**Density and volume per atom in crystals that contain bismuth**

The density and volume per atom shown here were calculated for 7 crystals that contain bismuth with VASP 6.6.1 at the PBE level. Mean atomic mass follows from the formula alone and is not a result of the calculations. The densities here are likely slightly too low, since PBE usually overestimates volumes a little.

```
crystal                     density (g/cm³)  mean atomic mass (u)  volume per atom (Å³)
BiTe5 (P-62m)                          7.38                 141.2                  31.8
Bi2Te2O3 (P1)                          6.61                 103.0                  25.9
SmBiH3 (cubic perovskite)              7.57                  72.5                  15.9
BBi (NiAs type)                        9.65                 109.9                  18.9
BiH3 (Pm-3n)                           8.80                  53.0                  10.0
ScBiTe3 (cubic perovskite)             6.23                 127.3                  34.0
Tl3BiO4 (P1)                           9.63                 110.8                  19.1
```

Most crystals with a larger volume per atom have a lower density, with some exceptions. The trend does not always hold. BBi has a larger volume per atom than BiH3 (18.9 Å³ against 10.0 Å³), yet its density is higher: 9.65 g/cm³ compared with 8.80 g/cm³. Although the atoms of BBi take up more room than those of BiH3, BBi is denser. The reason is its higher mean atomic mass, 109.9 u compared with 53.0 u. Density is mean atomic mass divided by volume per atom, so the heavier atoms outweigh the larger volume. No crystal in the table exceeds the density of BBi, 9.65 g/cm³, and none falls below that of ScBiTe3, 6.23 g/cm³. Splitting the table by whether the crystals contain tellurium gives a mean density of 6.74 g/cm³ for those 3 and 8.91 g/cm³ for the others.